A survey of surface energy, electron affinity and minimum direct gap in films that contain scandium

The following table gathers calculated values of the surface energy, electron affinity and minimum direct gap for 9 films that contain scandium. All of them come from PBE calculations carried out in Quantum ESPRESSO.

```
crystal          crystal structure    film  surface energy (J/m²)  electron affinity (eV)  minimum direct gap (eV)
Y2ScAlN4(11-20)                R3m   8.2 Å                   1.94                    2.40                    0.661
Sc2AlN3(110)                I4/mmm  11.0 Å                   0.97                    2.91                    0.736
Sc2InN3(001)                  Immm   9.7 Å                   2.45                    3.03                    0.775
ScAl2GaN4(110)                P4mm  10.7 Å                   0.86                    3.09                    1.018
ScAlN2(11-20)                 R-3m   9.2 Å                   2.50                    2.80                    1.379
Sc4InN5(001)                  I4/m   4.5 Å                   1.01                    2.41                    1.495
ScInO3(10-10)             P6_3/mmc   6.0 Å                   0.94                    4.56                    1.722
LaScAl2O6(100)                Imm2   8.0 Å                   1.45                    3.23                    2.997
Sc2Si2O7(110)                 C2/m  15.4 Å                   0.82                    3.18                    4.055
```

The electron affinity spans a range from 2.40 eV for Y2ScAlN4(11-20) to 4.56 eV for ScInO3(10-10). Crystals with a larger minimum direct gap mostly show a larger electron affinity too, even if a few do not follow this pattern. The tendency breaks down for Sc4InN5(001) and Sc2InN3(001): Sc4InN5(001) has the larger minimum direct gap of the two (1.495 eV against 0.775 eV), yet its electron affinity (2.41 eV) is smaller than that of Sc2InN3(001) (3.03 eV). For the 3 crystals that contain oxygen, the electron affinity averages 3.66 eV. The other crystals in the table average 2.77 eV.